**Calculated formation energy and band gap for crystals of space group Cm**

For 8 crystals of space group Cm I computed the formation energy and band gap using PBE as implemented in VASP 6.6.1. The values are collected below. The column with mean atomic mass is taken from the formula, not from any calculation.

| crystal | formation energy (eV/atom) | band gap (eV) | mean atomic mass (u) |
|---|---|---|---|
| KMg2ScF8 | -3.46 | 5.09 | 23.72 |
| Zr3Hf2MoN6 | -1.46 | 0.00 | 67.55 |
| Cd3Te2S | -0.48 | 0.25 | 104.08 |
| Ti2NbAl8 | -0.35 | 0.00 | 36.77 |
| Ga3As2N | -0.16 | 0.00 | 62.17 |
| ZnAl | 0.02 | 0.00 | 46.18 |
| In8PN7 | 0.12 | 0.00 | 65.47 |
| Si4Ge2Sn3C5 | 0.39 | 0.00 | 48.13 |

The highest formation energy here belongs to Si4Ge2Sn3C5, at 0.39 eV/atom. At the other end is KMg2ScF8, with -3.46 eV/atom. Where the formation energy is higher, the band gap tends to be smaller, with some exceptions. An exception I find is Cd3Te2S, whose formation energy (-0.48 eV/atom) is higher than that of Zr3Hf2MoN6 (-1.46 eV/atom) while its band gap (0.25 eV) is larger than that of Zr3Hf2MoN6 (0.00 eV). Keep in mind that calculations of this kind do not establish that the crystals can be made. Some exist only on paper.